Films with (11-20) faces and their calculated electron affinity and band gap

We list below the electron affinity and band gap of 10 films with (11-20) faces. None of these numbers is measured: all come from PBE0@PBE calculations run in GPAW 26.7.0. Before these calculations, the structures were relaxed with a different method, r2SCAN.

| crystal | crystal structure | film | electron affinity (eV) | band gap (eV) |
|---|---|---|---|---|
| Ba2TlPCl2(11-20) | P-6m2 | 8.9 Å | 1.70 | 1.89 |
| KBiS2(11-20) | R-3m | 6.1 Å | 2.93 | 2.04 |
| GeSnSeS(11-20) | R3m | 4.0 Å | 3.16 | 2.42 |
| Al2InBP4(11-20) | P3m1 | 3.8 Å | 3.22 | 2.67 |
| Ga3AlAs4(11-20) | P3m1 | 8.0 Å | 3.22 | 2.76 |
| MgCdSeS(11-20) | P3m1 | 10.4 Å | 3.34 | 3.54 |
| Al2InP3(11-20) | P3m1 | 4.0 Å | 3.05 | 3.64 |
| NaInSe2(11-20) | R-3m | 4.0 Å | 2.81 | 3.72 |
| KInS2(11-20) | R-3m | 3.9 Å | 2.05 | 4.31 |
| Mg3Se2S(11-20) | P3m1 | 4.1 Å | 2.65 | 4.50 |

Knowing the band gap of a crystal in this table tells us little about its electron affinity.